Below are the Young's modulus, maximum zone-centre phonon frequency without LO shift and volume per atom of 8 elemental crystals. All values were calculated at the CHGNet 0.3.0 level with the chgnet package.

```
crystal  structure  Young's modulus (GPa)  max. phonon at Γ, no LO shift (cm⁻¹)  volume per atom (Å³)
C          diamond                    586                                985.42                 5.700
Si         diamond                    105                                381.56                20.359
Ni             hcp                    213                                289.87                10.736
Al        P6_3/mmc                     31                                200.71                16.586
Co             hcp                     91                                167.98                10.896
Zr             hcp                     27                                117.34                23.453
Ru             hcp                    130                                 99.01                13.961
Ti          P6/mmm                     11                                 81.37                17.379
```

Ti shows the lowest Young's modulus (11 GPa), and C the highest (586 GPa). There is a general tendency for the volume per atom to be smaller in crystals whose Young's modulus is higher, with some departures. This does not hold for Si and Al. Although the Young's modulus of Si is higher (105 GPa compared with 31 GPa), its volume per atom is larger (20.359 Å³ compared with 16.586 Å³).